Here are mean nearest-neighbour distance and ionisation energy of 17 films that contain nitrogen. Every number comes from an r2SCAN calculation in VASP.

```
crystal	crystal structure	film	mean nearest-neighbour distance (Å)	ionisation energy (eV)
Ca2BrN(11-20)	R-3m	7.3 Å	2.4593	3.11
ScInN2(010)	Pmmn	4.6 Å	2.2171	4.17
YSc4N5(001)	I4/m	9.1 Å	2.2151	3.50
YSc2InN4(100)	I4/mmm	4.6 Å	2.1929	3.58
GaInAsN(11-20)	R3m	7.2 Å	2.1454	4.81
Sc3AlN4(010)	C2/m	6.2 Å	1.9798	3.60
Hf2N2O(101)	I4/mmm	3.7 Å	1.9770	5.40
Al2AsN(010)	Cm	5.4 Å	1.9719	4.89
Sc2AlN3(001)	C2/m	5.9 Å	1.9520	3.44
ScGaN2(11-20)	P3m1	6.7 Å	1.9329	4.57
InAlN2(11-20)	P3m1	5.0 Å	1.9288	5.27
ScAlN2(010)	Cm	10.1 Å	1.9007	4.55
MgSiN2(11-20)	R-3m	7.1 Å	1.8882	4.27
ZnGeN2(11-20)	R3m	6.4 Å	1.8375	5.72
GaBN2(11-20)	P3m1	8.6 Å	1.6035	5.35
P3N5(100)	Imm2	3.9 Å	1.5558	5.12
NaNO2(110)	Imm2	9.1 Å	1.5454	6.00
```

- The highest ionisation energy in the table belongs to NaNO2(110) (6.00 eV), the lowest to Ca2BrN(11-20) (3.11 eV).
- Crystals with a larger mean nearest-neighbour distance tend to have a lower ionisation energy, though not without exceptions.
- Hf2N2O(101) goes against this: its mean nearest-neighbour distance is larger than that of MgSiN2(11-20) (1.9770 Å against 1.8882 Å), yet its ionisation energy is higher (5.40 eV against 4.27 eV).
- The 7 crystals that contain scandium have a mean ionisation energy of 3.92 eV, the rest a mean of 4.99 eV.